**Density and mean nearest-neighbour distance of crystals of space group Fd-3m that contain oxygen: calculated values**

Below are 9 crystals of space group Fd-3m that contain oxygen. Their density and mean nearest-neighbour distance were computed at the SevenNet-l3i5+D3(BJ) level with SevenNet. The mean atomic masses require no calculation. They are taken from the formulas.

\begin{tabular}{lrrr}
\hline
crystal & density (g/cm³) & mean atomic mass (u) & mean nearest-neighbour distance (Å) \\
\hline
Bi2O3 & 8.876 & 93 & 2.150 \\
Ge2Bi2O7 & 8.417 & 61 & 2.022 \\
Sn2Bi2O7 & 8.363 & 70 & 2.146 \\
Y2Hf2O7 & 7.491 & 59 & 2.121 \\
Y2Ti2O7 & 4.933 & 35 & 2.027 \\
As2O3 & 3.902 & 40 & 1.832 \\
HfO2 & 3.840 & 70 & 1.948 \\
P2O3 & 2.124 & 22 & 1.669 \\
TiO2 & 1.797 & 27 & 1.816 \\
\hline
\end{tabular}

Next we compare the mean nearest-neighbour distance with the density. Crystals with a larger mean nearest-neighbour distance mostly have a higher density as well. An example against the trend is Y2Hf2O7 compared with Ge2Bi2O7. With 2.121 Å against 2.022 Å, Y2Hf2O7 has the larger mean nearest-neighbour distance. Its density, however, is lower: 7.491 g/cm³ against 8.417 g/cm³. The mean nearest-neighbour distance hardly separates Ge2Bi2O7 from Y2Ti2O7: 2.022 Å against 2.027 Å. The density separates them clearly: 8.417 g/cm³ against 4.933 g/cm³.